Crystals of two elements: shear modulus, heat capacity at 300 K and Poisson's ratio

The following values of shear modulus, heat capacity at 300 K and Poisson's ratio were obtained by calculation for 10 crystals of two elements. All calculations used PET-OMAD-S as implemented in UPET 0.3.1.

| crystal | structure | shear modulus (GPa) | isobaric heat capacity at 300 K (J/(K·mol of atoms)) | Poisson's ratio |
|---|---|---|---|---|
| In2O3 | R-3c | 62.6 | 20 | 0.3271 |
| VSi2 | P6_222 | 137.8 | 21 | 0.1898 |
| Al4Cu | I4/mmm | 35.1 | 23 | 0.3159 |
| ZrSe | WC type | 78.0 | 24 | 0.2338 |
| WAs2 | C2/m | 80.6 | 24 | 0.2710 |
| BaF2 | fluorite | 22.2 | 24 | 0.3435 |
| SrLi | CsCl type | 7.6 | 25 | 0.2404 |
| PdTe2 | CdI2 type | 28.0 | 25 | 0.3356 |
| LuAu | CsCl type | 34.3 | 25 | 0.3406 |
| CsBr | CsCl type | 9.1 | 27 | 0.2539 |

In general, the heat capacity at 300 K is lower where the shear modulus is higher. An exception is found in ZrSe and Al4Cu: the shear modulus of ZrSe is higher (78.0 GPa against 35.1 GPa), but its heat capacity at 300 K of 24 J/(K·mol of atoms) is higher than the 23 J/(K·mol of atoms) of Al4Cu. The highest heat capacity at 300 K in the table is that of CsBr, at 27 J/(K·mol of atoms), and the lowest is that of In2O3, at 20 J/(K·mol of atoms).